I ran PBEsol calculations in Quantum ESPRESSO 7.5 for 18 crystals that contain titanium, and the table gives the mean nearest-neighbour distance and formation energy that came out of them. The mean atomic mass is given by the formula and does not depend on the calculations.

| crystal | structure | mean nearest-neighbour distance (Å) | mean atomic mass (u) | formation energy (eV/atom) |
|---|---|---|---|---|
| Ti2NbVS8 | Pmmm | 2.343 | 41.3 | -1.0634 |
| Ti2TaNiPd2Ge3 | Amm2 | 2.479 | 85.1 | -0.6396 |
| TiNbC | P3m1 | 2.135 | 50.9 | -0.6074 |
| Ti4CN3 | Cmmm | 2.106 | 30.7 | -1.7262 |
| HfTiSi4 | Amm2 | 2.520 | 56.4 | -0.6602 |
| HfTi2W3N6 | P3m1 | 2.160 | 75.8 | -1.0374 |
| TiTa | P3m1 | 2.870 | 114.4 | 0.1588 |
| LaTiAlPbO6 | P4_2/mmc | 2.076 | 51.7 | -2.8741 |
| TiCo4W | F-43m | 2.441 | 77.9 | -0.1292 |
| TiNbAl2 | Heusler | 2.752 | 48.7 | -0.1490 |
| LaTi2TaO8 | I-4m2 | 1.877 | 45.3 | -3.0425 |
| Ca2ZrTiO6 | R3m | 2.026 | 31.5 | -3.2285 |
| Ti5Mo2C3N4 | Cm | 2.094 | 37.4 | -1.2171 |
| Sr2ZrTiO6 | P4/mcc | 2.104 | 41.0 | -3.3137 |
| Hf2TiCN2 | P3m1 | 2.199 | 74.1 | -1.6444 |
| HfTi3N4 | R-3m | 2.133 | 47.3 | -1.9331 |
| TiTaSiC | R3m | 2.269 | 67.2 | -0.6454 |
| ZrTi3Si4Ge4 | C2 | 2.573 | 53.1 | -0.5778 |

Crystals with a higher formation energy mostly have a larger mean nearest-neighbour distance as well. TiNbC and Ti2NbVS8 go against this: with -0.6074 eV/atom against -1.0634 eV/atom, TiNbC has the higher formation energy, while its mean nearest-neighbour distance (2.135 Å) is smaller than that of Ti2NbVS8 (2.343 Å). The largest mean nearest-neighbour distance in the table belongs to TiTa, at 2.870 Å, and the smallest to LaTi2TaO8, at 1.877 Å. Whether all of these crystals can be made is not something these calculations reveal, and some exist only on paper.